Calculated refractive index, static permittivity, effective hole mass and maximum zone-centre phonon frequency without LO shift for crystals that contain oxygen

The table lists the refractive index, static permittivity, effective hole mass and maximum zone-centre phonon frequency without LO shift of 13 crystals that contain oxygen, calculated with PBEsol in VASP.

| crystal | structure | long-wavelength refractive index | static relative permittivity | hole mass (mₑ) | max. phonon at Γ, no LO shift (cm⁻¹) |
|---|---|---|---|---|---|
| Mg2GeO4 | P-3m1 | 1.779 | 8 | 5.715 | 772 |
| Mg2TiO4 | I-42d | 1.814 | 9 | 2.515 | 767 |
| MgZnSi2O6 | R3 | 1.868 | 11 | 2.224 | 773 |
| SrWO4 | I4_1/a | 1.909 | 9 | 2.422 | 912 |
| AlInO3 | P6_3/mmc | 1.988 | 10 | 1.440 | 760 |
| Mg2TiSiO6 | R3 | 2.016 | 14 | 1.636 | 719 |
| CaZnO2 | P-4m2 | 2.142 | 11 | 3.140 | 488 |
| LaScO3 | P-3m1 | 2.267 | 28 | 3.490 | 623 |
| CaNbNO2 | P4mm | 2.323 | 23 | 0.617 | 835 |
| ScAlBi2O6 | P-6m2 | 2.383 | 38 | 1.401 | 792 |
| HfTiO4 | I4_1md | 2.485 | 141 | 2.173 | 805 |
| CaPbO2 | Pmma | 2.687 | 50 | 0.323 | 326 |
| YAlCO | P6_3mc | 2.751 | 19 | 0.635 | 773 |

Mg2GeO4 had the largest effective hole mass in the table (5.715 mₑ), and CaPbO2 had the smallest effective hole mass (0.323 mₑ). A larger effective hole mass generally went together with a lower refractive index. Against this tendency, the refractive index of LaScO3 (2.267) was higher than that of MgZnSi2O6 (1.868), even though its effective hole mass was larger (3.490 mₑ against 2.224 mₑ).